Here are 12 crystals of space group Fm-3m. For each one we give the minimum direct gap and static permittivity, calculated with PBEsol in VASP.

```
crystal	minimum direct gap (eV)	static relative permittivity
NaBiF6	2.9	3.93
CaSiF6	7.5	4.43
Na2PtH6	4.2	6.97
Rb2TiCl6	2.1	7.96
SnF3	3.1	8.54
Cs3AlF6	6.5	11.65
Ca6SnO8	3.2	12.06
Ca6ZrO8	4.0	13.82
Ca6TiO8	3.5	16.23
Ba2LaPO6	4.1	20.87
Ba2YSbO6	3.9	25.86
Sr2HfGeO6	4.6	28.25
```

CaSiF6 has the largest minimum direct gap in the table, at 7.5 eV. Rb2TiCl6 has the smallest minimum direct gap, at 2.1 eV. Knowing the minimum direct gap of a crystal in this table does not tell you much about its static permittivity.